For 18 films that contain lead, work function and mean nearest-neighbour distance were calculated with PBEsol, using the unnamed code. The results are tabulated below.

\begin{tabular}{lrrrr}
\hline
crystal & crystal structure & film & work function (eV) & mean nearest-neighbour distance (Å) \\
\hline
La3Pb7(100) & Cmmm & 9.5 Å & 3.55 & 3.267 \\
Li4Ag2PbBi(11-20) & R3m & 4.7 Å & 3.75 & 2.717 \\
Pt4SiGe2Pb(001) & – & 11 Å, Pb at the surface & 3.88 & 2.469 \\
SnPb3(0001) & – & 11 Å, Pb at the surface & 3.96 & 3.280 \\
Th2Pb3Bi3(111) & – & 11 Å, Bi at the surface & 3.98 & 3.301 \\
Sn3Pb2Sb5(100) & – & 15 Å, Pb at the surface & 4.09 & 3.022 \\
MgAu2Sn2Pb(11-20) & R3m & 9.2 Å & 4.14 & 2.770 \\
LiPb(110) & – & 10 Å, Pb at the surface & 4.15 & 2.975 \\
MoPb2(0001) & P6\_222 & 12.6 Å & 4.18 & 2.851 \\
Ti4Si2GePb(010) & – & 7 Å, Pb at the surface & 4.19 & 2.619 \\
Ac3Pb2(110) & – & 10 Å, Pb at the surface & 4.23 & 3.410 \\
Rh7Sn2Pb5(10-10) & – & 11 Å, Sn at the surface & 4.35 & 2.692 \\
PbTe(11-20) & NiAs type & 6.7 Å & 4.43 & 3.145 \\
ZnPdRuPb(110) & P4mm & 11.4 Å & 4.47 & 2.640 \\
SiSn2Pb(010) & P2\_1/m & 6.7 Å & 4.48 & 2.703 \\
Cu3Sn2Pb3(0001) & – & 11 Å, Cu at the surface & 4.51 & 2.683 \\
InPb4Te5(100) & I4/mmm & 6.8 Å & 4.64 & 3.015 \\
Cd2PbTe3(001) & – & 10 Å, Cd at the surface & 5.25 & 3.062 \\
\hline
\end{tabular}

Work function is largest for Cd2PbTe3(001), at 5.25 eV, and smallest for La3Pb7(100), at 3.55 eV. In this set, work function does not follow mean nearest-neighbour distance in any clear way. Similar mean nearest-neighbour distance does not mean similar work function. Li4Ag2PbBi(11-20): 2.717 Å, 3.75 eV. Cu3Sn2Pb3(0001): 2.683 Å, 4.51 eV.